# Calculated lattice parameter b, formation energy and lattice parameter a of crystals of space group Cmm2 that contain sulfur

The table lists the lattice parameter b, formation energy and lattice parameter a of 9 crystals of space group Cmm2 that contain sulfur, calculated with PET-MAD-S 1.6 in UPET. Whether each of these crystals can actually be made is not settled by such calculations, and some are known only in theory.

| crystal | b (Å) | formation energy (eV/atom) | a (Å) |
|---|---|---|---|
| NbCu3Se2S2 | 8.0217 | -0.68 | 7.7721 |
| Mg5Cd3S8 | 8.1160 | -1.36 | 8.1228 |
| MgZn2CdSe2S2 | 8.0848 | -1.04 | 8.0005 |
| YScAg2S4 | 9.1251 | -1.51 | 9.1232 |
| Cu3AsSe2S2 | 7.6780 | -0.05 | 7.5987 |
| TaCu3Se2S2 | 8.0326 | -0.68 | 7.7682 |
| Mg3ZnSe2S2 | 8.1364 | -1.40 | 8.0889 |
| Zn3Cd3C2S2 | 8.0827 | 0.21 | 7.3146 |
| ZnCd3Te2S2 | 8.6921 | -0.68 | 8.5430 |

- The lattice parameter b is largest for YScAg2S4, at 9.1251 Å, and smallest for Cu3AsSe2S2, at 7.6780 Å.
- Across the table, a larger lattice parameter a and a larger lattice parameter b generally occur together.
- The trend does not hold for NbCu3Se2S2 and Zn3Cd3C2S2, among others: NbCu3Se2S2 has the larger lattice parameter a of the two (7.7721 Å against 7.3146 Å) but a smaller lattice parameter b (8.0217 Å against 8.0827 Å).